Data set: defect formation energy, maximum shift of a host atom and maximum gap near the Fermi level of point defects in crystals that contain aluminium

Included here are 13 point defects in crystals that contain aluminium, each with its defect formation energy, maximum shift of a host atom and maximum gap near the Fermi level. The calculations were carried out in VASP 6.6.1 at the r2SCAN level.

| crystal | crystal structure | defect | defect formation energy (eV) | max. shift of a host atom (Å) | max. gap near the Fermi level (eV) |
|---|---|---|---|---|---|
| Y3AlN4 | P-43m | F interstitial, cell of 33 atoms | -4.59 | 2.1 | 1.89 |
| ScAlN2 | R-3m | N vacancy (next to 6 Sc), cell of 31 atoms | 4.72 | 0.0 | 0.74 |
| AlIn3N4 | Pm | Al-on-In antisite (site 2 of 3), cell of 32 atoms | -3.19 | 0.2 | 0.95 |
| AlIn2N3 | Cm | In vacancy (site 3 of 4), cell of 35 atoms | 6.05 | 0.2 | 0.29 |
| Al2GaInN4 | I-4 | In-on-Ga antisite, cell of 32 atoms | 1.31 | 0.1 | 2.48 |
| MnAl2O4 | spinel | Mn vacancy, cell of 27 atoms | 5.50 | 0.2 | 2.28 |
| Al4Ga2As3P3 | Pm | Ga-on-Al antisite (site 1 of 4), cell of 24 atoms | 0.43 | 0.0 | 1.64 |
| Al2In3As2P3 | Cm | P-on-In antisite (site 2 of 3), cell of 30 atoms | 2.82 | 0.1 | 0.59 |
| AlGa2Sb3 | P3m1 | Ga vacancy (site 1 of 2), cell of 23 atoms | 2.36 | 0.3 | 0.48 |
| AlCuS2 | I-42d | S vacancy, cell of 31 atoms | 3.86 | 0.5 | 2.27 |
| AlBN2 | P3m1 | N-on-Al antisite, cell of 36 atoms | 7.40 | 0.3 | 2.31 |
| AlGa2In2As5 | Cm | Al-on-Ga antisite (site 2 of 2), cell of 30 atoms | -0.36 | 0.0 | 0.87 |
| AlF3 | ReO3 type | Li interstitial, cell of 33 atoms | 2.77 | 0.1 | 8.49 |

Within this table, maximum gap near the Fermi level and maximum shift of a host atom show no clear relationship. The largest maximum gap near the Fermi level in the table belongs to the Li interstitial in AlF3 (8.49 eV), and the smallest to the In vacancy in AlIn2N3 (0.29 eV). The pure elements serve as the source and sink of exchanged atoms, and all defects are neutral.